# Computed net spin moments per atom of crystals of three elements

We run optB86b-vdW calculations in VASP 6.6.1 on 14 crystals of three elements and collect their net spin moments per atom in the table below. We don't relax the structures in these runs. That step uses PBE, a different method, and happens first. We don't compute the mean atomic mass. It follows directly from the chemical formula.

\begin{tabular}{lrr}
\hline
crystal & net moment per atom (μB) & mean atomic mass (u) \\
\hline
HfVO4 (I4\_1md) & 0.167 & 49 \\
CoRuH3 (Cmcm) & 0.420 & 33 \\
MnCoGe (P6\_3/mmc) & 1.015 & 62 \\
Fe3Co4Ni5 (Pmmm) & 1.466 & 58 \\
Mn3CoB2 (Fmm2) & 0.442 & 41 \\
V3Hg8Pd (P4/mmm) & 0.777 & 155 \\
Mn2AuPd (Pmmm) & 0.000 & 103 \\
BiFeO3 (R3c) & 0.000 & 63 \\
NaCrO2 (C2/m) & 0.000 & 27 \\
LaFe4As12 (Im-3) & 0.049 & 74 \\
CrAgO2 (C2/m) & 0.000 & 48 \\
MnCo2Pd (P4mm) & 1.830 & 70 \\
CsMo2O6 (Fd-3m) & 0.104 & 47 \\
Mn2NiPd (P4/mmm) & 0.000 & 69 \\
\hline
\end{tabular}

The mean atomic mass doesn't separate MnCoGe from BiFeO3 (62 u against 63 u), but the net spin moment per atom does: 1.015 μB against 0.000 μB. Net spin moment per atom goes up and down with no clear relation to mean atomic mass in these crystals.